Calculated effective hole mass and band gap of crystals of three elements

Below are 6 crystals of three elements with their effective hole mass and band gap. Each value was computed in SIESTA 5.4.2 at the vdW-DF level. Relaxation of the structures preceded these runs and used PBE.

| crystal | structure | hole mass (mₑ) | band gap (eV) |
|---|---|---|---|
| Ga2AsP | Cm | 0.126 | 0.857 |
| MgMnTe2 | Pmn2_1 | 0.405 | 0.661 |
| MgZn2O3 | Imm2 | 0.728 | 1.819 |
| ScNbO4 | P2_1/c | 1.005 | 2.244 |
| Al2AsP | Cm | 0.313 | 1.743 |
| ZrTi3O8 | Cmmm | 2.533 | 1.895 |

The band gap is largest for ScNbO4 and smallest for MgMnTe2. The two values are 2.244 eV and 0.661 eV. A larger band gap usually goes with a larger effective hole mass in this table.

Not all pairs follow the trend. Ga2AsP has a larger band gap than MgMnTe2 (0.857 eV vs. 0.661 eV). Its effective hole mass is smaller, though: 0.126 mₑ vs. 0.405 mₑ. Among the 3 crystals that contain oxygen, the mean band gap is 1.986 eV. Among the others it is 1.087 eV.